### Computed values of maximum zone-centre phonon frequency without LO shift, volume per atom and density for crystals that contain tungsten

For this report I calculated the maximum zone-centre phonon frequency without LO shift, volume per atom and density of 15 crystals that contain tungsten with PET-MAD-S 1.6, using UPET, and the results are collected in the table. Unlike the other columns, the mean atomic mass comes from the formula and not from the calculations.

```
crystal    structure  max. phonon at Γ, no LO shift (cm⁻¹)  mean atomic mass (u)  volume per atom (Å³)  density (g/cm³)
TiAl6W          Cmmm                                 403.4                    49                15.118            5.404
NbW2          I4/mmm                                 229.3                   154                16.641           15.320
Nb4WSi5         R-3m                                 382.5                    70                16.586            6.967
WMoSi4          Cmmm                                 437.7                    65                13.295            8.163
WMo2       CdI2 type                                 197.6                   125                15.885           13.093
HfWSi4          C2/m                                 361.3                    79                14.723            8.923
TiWMoC2          R3m                                 630.5                    70                11.638           10.036
Cs2TiWCl6      P-3m1                                 289.5                    71                26.637            4.427
TiAl2W          P3m1                                 378.6                    71                15.995            7.414
WSnO5           I4mm                                1033.3                    55                18.432            4.923
Ti2WMoC4        C2/m                                 684.4                    53                10.213            8.609
HfTaWC3         C2/c                                 677.6                    97                11.171           14.352
Ti3WO8          P2/m                                 730.9                    38                10.622            5.933
V3WC4          P-3m1                                 710.5                    48                 9.524            8.384
Ca2ZnWO6        I4/m                                 843.0                    43                11.679            6.048
```

- I found the highest maximum zone-centre phonon frequency without LO shift for WSnO5, at 1033.3 cm⁻¹, while the lowest belongs to WMo2, at 197.6 cm⁻¹.
- There is a rough trend in the table. The crystals with a higher mean atomic mass usually have a lower maximum zone-centre phonon frequency without LO shift.
- An example that breaks the pattern is HfTaWC3 compared with Nb4WSi5. Its mean atomic mass (97 u) is higher than that of Nb4WSi5 (70 u), and still its maximum zone-centre phonon frequency without LO shift (677.6 cm⁻¹) is higher than the 382.5 cm⁻¹ of Nb4WSi5.
- Averaged over the 3 crystals that contain oxygen, the maximum zone-centre phonon frequency without LO shift is 869.1 cm⁻¹. For the remaining crystals the average is 448.6 cm⁻¹.